Crystals of two elements: calculated band gaps

The band gaps of 14 crystals of two elements have been calculated with G0W0@PBE, using ABINIT 10.8.3. The results are collected in the following table. The structures used here had been relaxed beforehand with r2SCAN. It should be kept in mind that the mean atomic mass is given by the formula alone.

```
crystal     structure  mean atomic mass (u)  band gap (eV)
Cu2O            Pn-3m                  47.7          1.133
Rb2S     antifluorite                  67.7          3.552
AlN       zinc blende                  20.5          4.641
Na2Se    antifluorite                  41.7          3.535
Au2S            Pn-3m                 142.0          2.571
Mg2Si    antifluorite                  25.6          0.608
TiO2         P4_2/nmc                  26.6          3.883
Li3Bi           Fm-3m                  57.4          0.903
RuP2             Pnnm                  54.3          0.899
SiC          wurtzite                  20.0          3.078
ScN         rock salt                  29.5          0.732
AlN         rock salt                  20.5          6.126
HfO2         fluorite                  70.2          5.486
MgF2         fluorite                  20.8         10.439
```

The band gap ranges from 0.608 eV for Mg2Si to 10.439 eV for MgF2. Across these crystals, the mean atomic mass gives no clear indication of the band gap. The mean atomic mass of AlN (rock salt), 20.5 u, is close to that of MgF2, 20.8 u. The band gap, however, is 6.126 eV for AlN (rock salt) and 10.439 eV for MgF2.